# Computed lattice parameter b and density of states near the Fermi level in a set of crystals of space group P2/m that contain selenium

Listed here are 9 crystals of space group P2/m that contain selenium together with their lattice parameter b and density of states near the Fermi level. The values were computed with r2SCAN+D3(BJ) in VASP.

```
crystal      b (Å)  DOS within 0.2 eV of the Fermi level (states/eV per atom)
ZrHfTe2Se2  3.8720                                                       0.08
HfSnSe4     3.7761                                                       0.16
ZrSnSe4     3.7956                                                       0.16
TiSnSe4     3.6809                                                       0.23
TaSnSe4     3.6574                                                       0.40
HfNbSe4     3.6004                                                       0.41
TaPtSe4     3.6426                                                       0.51
VSnSe4      3.6111                                                       0.53
NbPtSe4     3.6412                                                       0.55
```

The density of states near the Fermi level ranges from 0.08 states/eV per atom for ZrHfTe2Se2 to 0.55 states/eV per atom for NbPtSe4. In general, the lattice parameter b is smaller where the density of states near the Fermi level is higher. Against the tendency, NbPtSe4 shows a higher density of states near the Fermi level than HfNbSe4 (0.55 states/eV per atom against 0.41 states/eV per atom) together with a larger lattice parameter b (3.6412 Å against 3.6004 Å). For the 3 entries that contain hafnium, the mean density of states near the Fermi level comes to 0.22 states/eV per atom. The rest of the table averages 0.40 states/eV per atom.